Defect formation energy and maximum gap near the Fermi level computed for germanium vacancies

The table lists defect formation energy and maximum gap near the Fermi level for 13 germanium vacancies, calculated with PBEsol in GPAW 26.7.0.

```json
[
  {"crystal": "SiGe3Sn2N8", "crystal structure": "Pm", "defect": "Ge vacancy (site 3 of 3), cell of 27 atoms", "defect formation energy (eV)": 9.151, "max. gap near the Fermi level (eV)": 0.21},
  {"crystal": "Ge3Sn3Te5S", "crystal structure": "P1", "defect": "Ge vacancy (next to 2 S and 4 Te), cell of 23 atoms", "defect formation energy (eV)": 0.317, "max. gap near the Fermi level (eV)": 0.24},
  {"crystal": "Ge2TeS", "crystal structure": "Cm", "defect": "Ge vacancy (site 2 of 2), −2% biaxial strain in the (100) plane, cell of 35 atoms", "defect formation energy (eV)": 0.622, "max. gap near the Fermi level (eV)": 0.27},
  {"crystal": "Ge6TeSe5", "crystal structure": "Cm", "defect": "Ge vacancy (site 3 of 4), cell of 35 atoms", "defect formation energy (eV)": 0.684, "max. gap near the Fermi level (eV)": 0.31},
  {"crystal": "GeBiSbTe4", "crystal structure": "–", "defect": "Ge vacancy, sheet, cell of 27 atoms", "defect formation energy (eV)": 1.557, "max. gap near the Fermi level (eV)": 0.37},
  {"crystal": "SiGeSnN4", "crystal structure": "Cm", "defect": "Ge vacancy (6-fold site), cell of 27 atoms", "defect formation energy (eV)": 6.640, "max. gap near the Fermi level (eV)": 1.00},
  {"crystal": "Si2Ge3SnN8", "crystal structure": "C2", "defect": "Ge vacancy (site 1 of 2), cell of 27 atoms", "defect formation energy (eV)": 8.366, "max. gap near the Fermi level (eV)": 1.14},
  {"crystal": "GeSe2", "crystal structure": "Fdd2", "defect": "Ge vacancy (site 2 of 2), cell of 35 atoms", "defect formation energy (eV)": 0.994, "max. gap near the Fermi level (eV)": 1.27},
  {"crystal": "GeSnO4", "crystal structure": "Pnc2", "defect": "Ge vacancy, cell of 23 atoms", "defect formation energy (eV)": 11.610, "max. gap near the Fermi level (eV)": 1.50},
  {"crystal": "Ge2SiN4", "crystal structure": "Cc", "defect": "Ge vacancy (site 1 of 2), cell of 27 atoms", "defect formation energy (eV)": 8.460, "max. gap near the Fermi level (eV)": 1.95},
  {"crystal": "Si3Ge3N8", "crystal structure": "Pm", "defect": "Ge vacancy (site 2 of 3), cell of 27 atoms", "defect formation energy (eV)": 9.404, "max. gap near the Fermi level (eV)": 2.31},
  {"crystal": "HfGeO4", "crystal structure": "I4_1/a", "defect": "Ge vacancy, cell of 23 atoms", "defect formation energy (eV)": 11.306, "max. gap near the Fermi level (eV)": 3.40},
  {"crystal": "TiGeO4", "crystal structure": "F-43m", "defect": "Ge vacancy, cell of 23 atoms", "defect formation energy (eV)": 13.250, "max. gap near the Fermi level (eV)": 3.75}
]
```

At 3.75 eV, the maximum gap near the Fermi level of the Ge vacancy in TiGeO4 is the largest maximum gap near the Fermi level in the table. At 0.21 eV, that of the Ge vacancy in SiGe3Sn2N8 is the smallest maximum gap near the Fermi level. Crystals with a larger maximum gap near the Fermi level mostly have a higher defect formation energy. Compared with the Ge vacancy in SiGe3Sn2N8, the Ge vacancy in GeSe2 has the larger maximum gap near the Fermi level (1.27 eV against 0.21 eV), yet its defect formation energy of 0.994 eV is lower than the 9.151 eV of the Ge vacancy in SiGe3Sn2N8. Averaged over the 3 crystals that contain oxygen, the maximum gap near the Fermi level is 2.88 eV. Over the others it is 0.91 eV.